This record gives calculated Poisson's ratio and maximum zone-centre phonon frequency without LO shift for 15 crystals of space group Cm that contain arsenic. The calculations were run in UPET 0.3.1 with PET-OMAD-S.

| crystal | Poisson's ratio | max. phonon at Γ, no LO shift (cm⁻¹) |
|---|---|---|
| Ga4SbAs2P | 0.257 | 341 |
| Ga4SbAsP2 | 0.259 | 356 |
| Al3SbAs2 | 0.270 | 360 |
| Al3Ga3InAs7 | 0.271 | 358 |
| Al5SbAs3P | 0.273 | 414 |
| Al4SbAs2P | 0.278 | 402 |
| Ga2In3As5 | 0.285 | 244 |
| Al8AsP7 | 0.286 | 448 |
| SbAs3Te5Se | 0.288 | 188 |
| AlIn2BAs4 | 0.289 | 524 |
| Al2InAsP2 | 0.290 | 431 |
| AlIn5As6 | 0.295 | 322 |
| In6SbAs3P2 | 0.300 | 307 |
| Al2InBi2As | 0.304 | 322 |
| Ga2In2AsN3 | 0.331 | 549 |

The Poisson's ratio ranged from 0.257 for Ga4SbAs2P to 0.331 for Ga2In2AsN3. Sorting the entries by maximum zone-centre phonon frequency without LO shift did not bring any order into the Poisson's ratio. The 8 crystals that contain indium had a mean Poisson's ratio of 0.296, the others one of 0.273.